Calculated with HSE06@PBE in GPAW: band gaps for 19 crystals that contain carbon. Structures were relaxed beforehand with LDA. Mean atomic mass is not a calculated result. It follows from the formula.

\begin{tabular}{lrr}
\hline
crystal & band gap (eV) & mean atomic mass (u) \\
\hline
HfC (P3m1) & 1.299 & 95 \\
SnC (zinc blende) & 1.678 & 65 \\
Y3C2Br (P-3m1) & 0.853 & 62 \\
HfSiC2 (P3m1) & 1.930 & 58 \\
SnH5CI3N2 (Amm2) & 0.752 & 45 \\
BaCO3 (Pnma) & 6.384 & 39 \\
SnH5CBr3N2 (Amm2) & 1.067 & 34 \\
Zr3Si5C8 (P-4) & 1.152 & 32 \\
HfSi7C8 (P3m1) & 1.924 & 29 \\
Si5SnC6 (P3m1) & 1.582 & 28 \\
ZrSi5C6 (P3m1) & 1.440 & 25 \\
ZrSi7C8 (P3m1) & 1.841 & 24 \\
Si5GeC6 (P3m1) & 2.602 & 24 \\
AlAgH2CO5 (Imma) & 4.431 & 23 \\
Si7GeC8 (P3m1) & 2.429 & 23 \\
SiC (wurtzite) & 3.173 & 20 \\
SiC (zinc blende) & 2.250 & 20 \\
NaAlH2CO5 (Imma) & 7.439 & 14 \\
LiAlH2CO5 (Imma) & 7.462 & 13 \\
\hline
\end{tabular}

The band gap of LiAlH2CO5, 7.462 eV, is the largest in the table. That of SnH5CI3N2, 0.752 eV, is the smallest. On the whole, mean atomic mass runs against band gap: the larger the band gap, the lower the mean atomic mass, with exceptions.

BaCO3 and ZrSi7C8 go against this: BaCO3 has the larger band gap (6.384 eV against 1.841 eV) but the higher mean atomic mass (39 u against 24 u). The 4 crystals that contain oxygen have a mean band gap of 6.429 eV, the rest 1.731 eV.